**Calculated formation energy, elastic constant C11 and maximum zone-centre phonon frequency without LO shift for crystals of three elements**

This page collects the calculated formation energy, elastic constant C11 and maximum zone-centre phonon frequency without LO shift of 13 crystals of three elements, obtained with SevenNet-0+D3(BJ) in SevenNet.

| crystal | formation energy (eV/atom) | C11 (GPa) | max. phonon at Γ, no LO shift (cm⁻¹) |
|---|---|---|---|
| Al2SeS (P-6m2) | -0.7831 | 67.42 | 512.27 |
| Zr3HfS8 (I-42m) | -1.5483 | 191.07 | 335.15 |
| MoTeSe (P-6m2) | -0.5174 | 129.46 | 337.32 |
| In2SeS (P-3m1) | -0.5462 | 73.53 | 279.85 |
| Li8GeO6 (R-3) | -2.0155 | 195.86 | 666.62 |
| CsSrI3 (cubic perovskite) | -1.9260 | 32.96 | 131.79 |
| MoTeSe (R3m) | -0.5099 | 115.37 | 283.78 |
| Al4BiSb3 (P-4m2) | -0.0252 | 76.11 | 311.37 |
| CsBaI3 (cubic perovskite) | -1.9264 | 53.98 | 126.02 |
| GaInTe2 (P-6m2) | -0.2861 | 51.56 | 241.77 |
| GeSn2Se6 (P-31m) | -0.3635 | 85.18 | 206.52 |
| Al2AsP (R3m) | -0.5114 | 134.63 | 406.70 |
| Bi3SbSe6 (R3m) | -0.3940 | 70.36 | 176.32 |

Li8GeO6 has the highest elastic constant C11 in the table, 195.86 GPa, and CsSrI3 the lowest elastic constant C11, 32.96 GPa. Where the elastic constant C11 is higher, the maximum zone-centre phonon frequency without LO shift is usually higher too. MoTeSe (R3m) and Al2SeS are an exception. With 115.37 GPa against 67.42 GPa, MoTeSe (R3m) has the higher elastic constant C11, yet its maximum zone-centre phonon frequency without LO shift of 283.78 cm⁻¹ is lower than the 512.27 cm⁻¹ of Al2SeS.